The values in this table come from rev-vdW-DF2 calculations in VASP 6.6.1 and cover the band gap, density, mean nearest-neighbour distance and formation energy of 12 crystals that contain oxygen.

```
crystal              band gap (eV)  density (g/cm³)  mean nearest-neighbour distance (Å)  formation energy (eV/atom)
BaSnBr2O2 (P4mm)               0.0            5.601                                2.592                     -1.7450
Mg2In2Te2O3 (P-3m1)            0.0            5.790                                2.306                     -1.3970
LuAl2InO6 (P4/mmm)             0.0            7.324                                1.991                     -2.7088
Mo4Te3Se3O2 (Pm)               0.0            7.051                                2.372                     -0.6549
Mg2CdSn5O8 (Pm)                0.3            5.218                                2.116                     -1.6466
LiCoPO4 (I-4)                  0.9            3.205                                1.676                     -1.9914
GePbO2 (P4mm)                  1.1            7.841                                2.150                     -1.2265
MgSn3O4 (Cm)                   1.3            5.803                                2.096                     -1.5907
GeSn3O4 (P2_1)                 1.5            5.608                                2.049                     -1.3271
GeSnO2 (Aem2)                  1.5            5.578                                1.988                     -1.2581
TiGeO4 (P-4m2)                 1.9            5.141                                1.861                     -2.3769
SO2 (Aea2)                     2.5            2.053                                1.453                     -1.1824
```

The largest mean nearest-neighbour distance belongs to BaSnBr2O2 (2.592 Å), the smallest to SO2 (1.453 Å). Ranking the crystals by band gap and by mean nearest-neighbour distance gives broadly opposite orders, with a larger band gap usually meaning a smaller mean nearest-neighbour distance.

The tendency does not hold between GePbO2 and LuAl2InO6: the band gap is 1.1 eV for GePbO2 and 0.0 eV for LuAl2InO6, but the mean nearest-neighbour distance is 2.150 Å for GePbO2 and 1.991 Å for LuAl2InO6, so GePbO2 has the larger mean nearest-neighbour distance. Likewise, GeSn3O4 reaches a larger band gap than LiCoPO4, 1.5 eV compared with 0.9 eV, while its mean nearest-neighbour distance is larger, with 2.049 Å for GeSn3O4 and 1.676 Å for LiCoPO4.